Here we compare 9 crystals of space group R32 by their volume per atom and band gap. All values come from calculations with PBE in the unnamed plane-wave code.

| crystal | volume per atom (Å³) | band gap (eV) |
|---|---|---|
| Ni3S2 | 13.49 | 0.00 |
| YScAl2O6 | 10.05 | 4.04 |
| KBe2BO3F2 | 12.46 | 6.01 |
| NaBe2BO3F2 | 11.21 | 5.60 |
| ScBiO3 | 14.35 | 2.18 |
| YGaO3 | 12.40 | 3.02 |
| Zr3W3Bi2 | 20.14 | 0.00 |
| Zr3Mo3Bi2 | 19.91 | 0.00 |
| SrGeS3 | 24.38 | 0.00 |

The volume per atom ranges from 10.05 Å³ for YScAl2O6 to 24.38 Å³ for SrGeS3. In most cases, a crystal with a larger volume per atom shows a smaller band gap. Compare KBe2BO3F2 with YScAl2O6: the volume per atom is 12.46 Å³ for KBe2BO3F2 and 10.05 Å³ for YScAl2O6, while the band gap is 6.01 eV and 4.04 eV. So the crystal with the larger volume per atom here has the larger band gap. The 5 crystals that contain oxygen have a mean volume per atom of 12.09 Å³, the others a mean of 19.48 Å³. Measured volumes are usually slightly smaller than those from PBE, so its densities are usually slightly too low.